The table below lists the density of states near the Fermi level and volume per atom of 12 crystals of four elements. I calculated all values with r2SCAN in GPAW 26.7.0.

| crystal | DOS within 0.2 eV of the Fermi level (states/eV per atom) | volume per atom (Å³) |
|---|---|---|
| Al3Co2CuW2 (Pmmm) | 0.74 | 13.191 |
| TiAlMoC (P-3m1) | 0.29 | 13.490 |
| Zr2Si3Sn2C3 (P3m1) | 0.49 | 16.553 |
| InAu2PdSn4 (P2/m) | 0.40 | 23.680 |
| TiTaNbAl5 (P4/mmm) | 0.31 | 16.148 |
| TiNb2CoCu6 (P4mm) | 0.77 | 13.207 |
| NbNiSi2Ge2 (C2) | 0.67 | 14.835 |
| TaAlCN (P3m1) | 0.44 | 12.517 |
| K2TeBrF6 (Fm-3m) | 0.39 | 23.881 |
| Cu2GeSnP4 (I-4) | 0.49 | 19.865 |
| CeCdCuO4 (I4mm) | 0.11 | 12.528 |
| ZrHfWC (P-6m2) | 0.81 | 16.398 |

Knowing the density of states near the Fermi level of a crystal in this table tells me little about its volume per atom.